### Results for crystals that contain rhodium: density, volume per atom and density of states near the Fermi level

Calculated with PBEsol in VASP 6.6.1, the density, volume per atom and density of states near the Fermi level of 12 crystals that contain rhodium are collected in the table below. The mean atomic mass is not a calculated result but follows from the formula.

```json
[
  {"crystal": "RhO2 (I4_1/amd)", "density (g/cm³)": 6.4, "mean atomic mass (u)": 44.97, "volume per atom (Å³)": 11.7, "DOS within 0.2 eV of the Fermi level (states/eV per atom)": 0.73},
  {"crystal": "Al5Ni2Cu2Rh (Cm)", "density (g/cm³)": 6.0, "mean atomic mass (u)": 48.23, "volume per atom (Å³)": 13.5, "DOS within 0.2 eV of the Fermi level (states/eV per atom)": 0.36},
  {"crystal": "RhIrO4 (Cmmm)", "density (g/cm³)": 9.5, "mean atomic mass (u)": 59.85, "volume per atom (Å³)": 10.4, "DOS within 0.2 eV of the Fermi level (states/eV per atom)": 0.51},
  {"crystal": "Al2CuRh2 (P3m1)", "density (g/cm³)": 7.3, "mean atomic mass (u)": 64.67, "volume per atom (Å³)": 14.8, "DOS within 0.2 eV of the Fermi level (states/eV per atom)": 0.37},
  {"crystal": "Ga3Rh (Cu3Au type)", "density (g/cm³)": 8.9, "mean atomic mass (u)": 78.02, "volume per atom (Å³)": 14.6, "DOS within 0.2 eV of the Fermi level (states/eV per atom)": 0.56},
  {"crystal": "RhMo7 (Amm2)", "density (g/cm³)": 10.5, "mean atomic mass (u)": 96.82, "volume per atom (Å³)": 15.3, "DOS within 0.2 eV of the Fermi level (states/eV per atom)": 0.99},
  {"crystal": "RhRu9 (P-6m2)", "density (g/cm³)": 12.6, "mean atomic mass (u)": 101.25, "volume per atom (Å³)": 13.3, "DOS within 0.2 eV of the Fermi level (states/eV per atom)": 0.83},
  {"crystal": "RhRu3 (R-3m)", "density (g/cm³)": 12.6, "mean atomic mass (u)": 101.53, "volume per atom (Å³)": 13.4, "DOS within 0.2 eV of the Fermi level (states/eV per atom)": 1.04},
  {"crystal": "Pd3Rh (Cu3Au type)", "density (g/cm³)": 12.3, "mean atomic mass (u)": 105.54, "volume per atom (Å³)": 14.3, "DOS within 0.2 eV of the Fermi level (states/eV per atom)": 1.83},
  {"crystal": "La2InRh2 (P4/mbm)", "density (g/cm³)": 8.8, "mean atomic mass (u)": 119.69, "volume per atom (Å³)": 22.5, "DOS within 0.2 eV of the Fermi level (states/eV per atom)": 0.61},
  {"crystal": "Mn2Au3Rh3 (P-4m2)", "density (g/cm³)": 14.3, "mean atomic mass (u)": 126.19, "volume per atom (Å³)": 14.7, "DOS within 0.2 eV of the Fermi level (states/eV per atom)": 1.01},
  {"crystal": "TaRhW2 (P4/mmm)", "density (g/cm³)": 17.2, "mean atomic mass (u)": 162.88, "volume per atom (Å³)": 15.7, "DOS within 0.2 eV of the Fermi level (states/eV per atom)": 1.02}
]
```

In most cases, the crystals whose mean atomic mass is higher also have a higher density. One exception is La2InRh2: its mean atomic mass is higher than that of RhMo7 (119.69 u against 96.82 u), yet its density is lower (8.8 g/cm³ against 10.5 g/cm³). Density is the mean atomic mass divided by the volume per atom. For La2InRh2, a volume per atom of 22.5 Å³ against 15.3 Å³ for RhMo7 more than offsets its heavier atoms, which is why La2InRh2 is the less dense crystal. With 17.2 g/cm³, TaRhW2 has the highest density listed, while Al5Ni2Cu2Rh has the lowest at 6.0 g/cm³.